## Computed distance to the site's neighbours and maximum gap near the Fermi level for point defects in crystals that contain phosphorus

Below are the distance to the site's neighbours and maximum gap near the Fermi level for 8 point defects in crystals that contain phosphorus. I computed every value with SCAN in VASP.

| crystal | crystal structure | defect | mean distance to neighbours (Å) | max. gap near the Fermi level (eV) |
|---|---|---|---|---|
| Al5InP6 | C222 | Te-doped, cell of 24 atoms | 2.7071 | 1.69 |
| MgGeP2 | I-42d | Li-doped, cell of 32 atoms | 2.4745 | 1.61 |
| Al4Sb3P | Cm | 16.7% Te | 2.7332 | 0.80 |
| B2PN | P-4m2 | 25% S | 1.9159 | 0.77 |
| GaP | zinc blende | 12.5% Bi | 2.5628 | 0.71 |
| AlInAsP | P3m1 | Pb-doped, cell of 36 atoms | 2.7511 | 0.61 |
| In5AsP4 | R3m | S-doped, cell of 40 atoms | 2.6539 | 0.51 |
| AlGa5As4P2 | Pm | 25% Ge | 2.4489 | 0.32 |

There is no clear trend linking the maximum gap near the Fermi level to the distance to the site's neighbours across these rows. I split the table: the 3 crystals that contain indium average 2.7040 Å in distance to the site's neighbours, the remaining ones 2.4271 Å. Pb-doped AlInAsP has the largest distance to the site's neighbours in the table (2.7511 Å), and B2PN with 25% S has the smallest distance to the site's neighbours (1.9159 Å).